For 16 crystals of space group P-6m2, we calculated the mean nearest-neighbour distance and density with PBE, using Quantum ESPRESSO, and collect the results here. The mean atomic mass column is taken from the formulas rather than computed.

| crystal | mean nearest-neighbour distance (Å) | density (g/cm³) | mean atomic mass (u) |
|---|---|---|---|
| Ga3InN4 | 2.011 | 6.3 | 47.5 |
| Pt7Si4 | 2.453 | 14.0 | 134.4 |
| LaAuO2 | 2.400 | 8.1 | 92.0 |
| Zr6AlSiC4 | 2.402 | 5.8 | 54.2 |
| Ni7Si4 | 2.316 | 6.8 | 47.6 |
| Ti2Pb2P3Cl3 | 2.641 | 5.5 | 70.9 |
| BaV2PbO6 | 2.130 | 6.6 | 54.2 |
| V2CuAuSe4 | 2.418 | 7.3 | 84.8 |
| MgBe7 | 2.275 | 1.9 | 10.9 |
| TaVC2 | 2.137 | 10.5 | 64.0 |
| TaNb4P5 | 2.544 | 7.3 | 70.7 |
| Sr2Cd5Ni5 | 2.689 | 7.1 | 85.9 |
| NbW2CN2 | 2.202 | 13.1 | 83.4 |
| La4N2O3 | 2.451 | 6.3 | 70.2 |
| CdAu2Pt2Ge | 2.717 | 15.4 | 161.5 |
| Zr3WN4 | 2.221 | 9.2 | 64.2 |

In this set, the mean nearest-neighbour distance is largest for CdAu2Pt2Ge (2.717 Å) and smallest for Ga3InN4 (2.011 Å). Broadly, a larger mean nearest-neighbour distance goes with a higher mean atomic mass in this set. Despite a mean nearest-neighbour distance of 2.402 Å, larger than the 2.202 Å of NbW2CN2, Zr6AlSiC4 has a mean atomic mass of 54.2 u, which is lower than the 83.4 u of NbW2CN2. Here too the tendency fails, for TaNb4P5 and LaAuO2. TaNb4P5 has the larger mean nearest-neighbour distance (2.544 Å against 2.400 Å), and still its mean atomic mass is lower (70.7 u against 92.0 u for LaAuO2). Sr2Cd5Ni5 and CdAu2Pt2Ge have nearly the same mean nearest-neighbour distance (2.689 Å and 2.717 Å) but clearly different mean atomic masses (85.9 u and 161.5 u).